This table reports calculated volume per atom, formation energy, density and maximum zone-centre phonon frequency without LO shift for 10 crystals that contain indium. The calculations were made with PET-MAD-S 1.6 in UPET.

<table>
<tr><th>crystal</th><th>volume per atom (Å³)</th><th>formation energy (eV/atom)</th><th>density (g/cm³)</th><th>max. phonon at Γ, no LO shift (cm⁻¹)</th></tr>
<tr><td>CaLiInF6 (P-31c)</td><td>13.237</td><td>-3.380</td><td>3.8</td><td>528.60</td></tr>
<tr><td>InCuF4 (C2/m)</td><td>14.150</td><td>-2.193</td><td>5.0</td><td>484.59</td></tr>
<tr><td>AlGaIn2Sb4 (Cm)</td><td>31.978</td><td>-0.230</td><td>5.3</td><td>307.41</td></tr>
<tr><td>GaInSb2 (P3m1)</td><td>31.994</td><td>-0.202</td><td>5.6</td><td>204.78</td></tr>
<tr><td>In6SbAs5 (Pm)</td><td>29.429</td><td>-0.344</td><td>5.6</td><td>214.23</td></tr>
<tr><td>AlInBiAs (P3m1)</td><td>30.283</td><td>-0.205</td><td>5.8</td><td>341.50</td></tr>
<tr><td>AlIn3Sb3As (Pmmm)</td><td>25.681</td><td>-0.042</td><td>6.6</td><td>210.78</td></tr>
<tr><td>Sc2GaIn3N6 (Cm)</td><td>11.627</td><td>-0.692</td><td>7.0</td><td>600.08</td></tr>
<tr><td>GaInBi2 (P3m1)</td><td>35.268</td><td>-0.030</td><td>7.1</td><td>174.71</td></tr>
<tr><td>InCuAu2 (P3m1)</td><td>17.892</td><td>0.063</td><td>13.3</td><td>209.20</td></tr>
</table>

The table shows a general trend of lower maximum zone-centre phonon frequencies without LO shift in crystals with higher formation energies. The tendency does not hold for AlInBiAs and In6SbAs5. The formation energy is -0.205 eV/atom for AlInBiAs and -0.344 eV/atom for In6SbAs5, so it is higher for AlInBiAs, whereas the maximum zone-centre phonon frequency without LO shift of AlInBiAs (341.50 cm⁻¹) is higher than that of In6SbAs5 (214.23 cm⁻¹). Of the crystals in the table, InCuAu2 has the highest formation energy (0.063 eV/atom) and CaLiInF6 the lowest (-3.380 eV/atom).